For 13 point defects in crystals that contain carbon, change in volume per atom and distance to the site's neighbours were computed at the PET-MAD-S 1.6 level using UPET and are summarized in the table.

```
crystal   crystal structure                      defect  change in volume (%)  mean distance to neighbours (Å)
Si3Ge2C                P3m1                     12.5% P                −1.721                           2.2734
Si3C                  P-4m2                    16.7% Al                −0.863                           2.4065
HfC               rock salt                    6.25% Nb                −0.815                           2.2808
Ti5Al2C3               R-3m  Ge-doped, cell of 40 atoms                −0.451                           2.9635
Ge7C                   P3m1                    3.57% Ga                −0.076                           2.3824
Ti2CN                P4/mmm                       10% O                 0.076                           2.2175
Nb4V2C3                C2/m                     12.5% W                 0.163                           2.1123
ZrTa5C6               P-3m1                    6.67% Sc                 0.463                           2.2869
TiNb2CN2               Imm2                      10% Hf                 0.578                           2.2303
TaVC2                  R-3m                    14.3% Hf                 0.661                           2.2362
SiSn2C                P-4m2  Bi-doped, cell of 32 atoms                 1.119                           2.5242
Ti4CN3                 Pmmm                    16.7% Cl                 7.256                           2.4071
Si3GeC2                Imm2                       25% P                10.780                           2.2618
```

The data give no consistent trend linking change in volume per atom to distance to the site's neighbours.